# Table of defect formation energy and outward shift of the neighbours for point defects in crystals that contain nickel

This table gives the defect formation energy and outward shift of the neighbours for 13 point defects in crystals that contain nickel. The values come from calculations with PET-OMat-S, done in UPET 0.3.1.

```
crystal   crystal structure                                             defect  defect formation energy (eV)  mean outward shift of neighbours (Å)
LaNi2B2C             I4/mmm                 Ni-on-B antisite, cell of 30 atoms                          1.77                                 0.266
NiRhAs               P4/nmm                Rh-on-Ni antisite, cell of 24 atoms                          0.20                                 0.040
Ni2Pt                  Immm                Pt-on-Ni antisite, cell of 27 atoms                          0.02                                 0.032
NiCu9Pt2               Cmmm  Ni-on-Cu antisite (site 2 of 4), cell of 24 atoms                          0.23                                -0.010
MnNiP                 P-62m                       Mn vacancy, cell of 26 atoms                          0.77                                -0.015
CoNiSi4                Pmmn                Co-on-Ni antisite, cell of 24 atoms                         -0.22                                -0.021
MnCo4Ni3              P-4m2                Ni-on-Mn antisite, cell of 32 atoms                          0.07                                -0.026
NiS               NiAs type                       Ni vacancy, cell of 35 atoms                         -0.54                                -0.032
Ni2SbAs               P-6m2                       Ni vacancy, cell of 31 atoms                          0.57                                -0.035
NiPt3            Cu3Au type                Ni-on-Pt antisite, cell of 32 atoms                          0.31                                -0.037
ZnNi                 P4/mmm                       Zn vacancy, cell of 31 atoms                          1.98                                -0.041
CoNi3Si8               Cmmm         Ni vacancy (site 2 of 2), cell of 23 atoms                          2.64                                -0.051
Al4Ni                  I4/m                       Al vacancy, cell of 29 atoms                          0.07                                -0.068
```

No clear link between the outward shift of the neighbours and the defect formation energy can be seen here.

The pure elements serve as the source and sink of atoms. The defects themselves are neutral.